**Results for crystals that contain indium: maximum zone-centre phonon frequency without LO shift, minimum optical phonon frequency, volume per atom and density**

This table covers 9 crystals that contain indium. Their maximum zone-centre phonon frequency without LO shift, minimum optical phonon frequency, volume per atom and density come from PET-MAD-S 1.6 calculations run in UPET 0.3.1.

```
crystal               max. phonon at Γ, no LO shift (cm⁻¹)  min. optical phonon at Γ (cm⁻¹)  volume per atom (Å³)  density (g/cm³)
ScAl2InN4 (P2/m)                                    709.07                            175.6                10.037             5.58
Ga5In3C6 (Pm)                                       725.15                             55.9                14.505             6.26
Cs3RbLi2In2F12 (R3m)                                507.38                            −63.9                16.553             4.79
LiInCuS3 (Imm2)                                     384.88                           −189.1                18.811             4.14
InPS2 (P-6m2)                                       407.83                            −33.1                20.360             4.28
Al5InAs3P3 (Cm)                                     430.04                             52.2                22.526             3.49
Ga2InAsP2 (I-4m2)                                   344.09                             74.0                22.886             4.73
GaInBi2 (P-4m2)                                     177.94                             37.5                35.214             7.10
GaIn4Bi5 (R3m)                                      171.83                             20.7                37.116             7.04
```

Across the table, the minimum optical phonon frequency says little about the density. The highest density in the table belongs to GaInBi2, at 7.10 g/cm³, and the lowest to Al5InAs3P3, at 3.49 g/cm³. Negative entries among the phonon frequencies correspond to imaginary modes. A structure with an imaginary frequency is not stable in its present form.